We calculated the linear thermal expansion coefficient at 300 K and entropy at 298 K of 10 crystals of space group Immm with PBEsol, using VASP 6.6.1, and the results are collected in the table.

| crystal | linear thermal expansion at 300 K (×10⁻⁶/K) | entropy at 298 K (J/(K·mol of atoms)) |
|---|---|---|
| ZrHf2C3 | 5.32 | 19 |
| Hf3GeO8 | 3.55 | 19 |
| Sn3PbO8 | 3.97 | 20 |
| WSn3O8 | 8.82 | 20 |
| Al8Ru3Os | 8.05 | 22 |
| VPd2 | 9.45 | 32 |
| Mg5Se4S | 16.53 | 32 |
| Ca5Se4S | 14.30 | 34 |
| Ca2MgPd2 | 14.60 | 37 |
| Ca2AgPd2 | 13.07 | 40 |

If we compare the linear thermal expansion coefficient at 300 K with the entropy at 298 K, we find that the two rise together for the most part. Mg5Se4S does not fit this tendency: its linear thermal expansion coefficient at 300 K is larger than that of Ca2AgPd2 (16.53 ×10⁻⁶/K against 13.07 ×10⁻⁶/K), yet its entropy at 298 K is lower (32 J/(K·mol of atoms) against 40 J/(K·mol of atoms)). The 3 crystals that contain oxygen have a mean linear thermal expansion coefficient at 300 K of 5.45 ×10⁻⁶/K, the others one of 11.62 ×10⁻⁶/K. The linear thermal expansion coefficient at 300 K spans from 3.55 ×10⁻⁶/K for Hf3GeO8 up to 16.53 ×10⁻⁶/K for Mg5Se4S.